# A table of band gap and interlayer binding energy for sheets that contain sulfur

The table lists the band gap and interlayer binding energy of 6 sheets that contain sulfur, calculated with LDA in VASP.

```
crystal,form,band gap (eV),binding energy of the two layers (J/m²)
WS2,"parallel, S over W",1.36,0.20
SnS2,"turned 180°, S over a deeper S",1.34,0.17
WSeS,"parallel, S over W",1.10,0.21
ZrS2,"turned 180°, S over S",0.79,0.11
ZrSeS,"parallel, Se over Zr",0.28,0.16
NbSeS,"turned 180°, Se over S",0.00,0.15
```

Among these crystals, the band gap is largest for WS2 (1.36 eV) and smallest for NbSeS (0.00 eV). Crystals with a higher interlayer binding energy tend to have a larger band gap as well. One departure from this trend concerns WSeS and WS2. Although the interlayer binding energy of WSeS is higher (0.21 J/m² versus 0.20 J/m²), its band gap is smaller (1.10 eV versus 1.36 eV).